Computed surface energy and electron affinity for films with (11-20) faces

For 6 films with (11-20) faces, the table lists the surface energy and electron affinity as computed with r2SCAN. I ran all calculations in the unnamed plane-wave code.

```
crystal,crystal structure,film,surface energy (J/m²),electron affinity (eV)
AlGaO3(11-20),R-3,4.9 Å,1.86,4.28
MgZn2P2(11-20),P-3m1,9.8 Å,0.89,3.80
ZnCdSeS(11-20),R3m,4.0 Å,0.28,3.53
ZrMoN2(11-20),P-6m2,4.5 Å,1.75,3.36
MgSe(11-20),wurtzite,10.6 Å,0.51,3.02
NaAlO2(11-20),R-3m,4.3 Å,1.81,1.96
```

In these data, knowing the surface energy of a crystal says little about its electron affinity. AlGaO3(11-20) shows the largest electron affinity in the table, 4.28 eV, while NaAlO2(11-20) shows the smallest, 1.96 eV.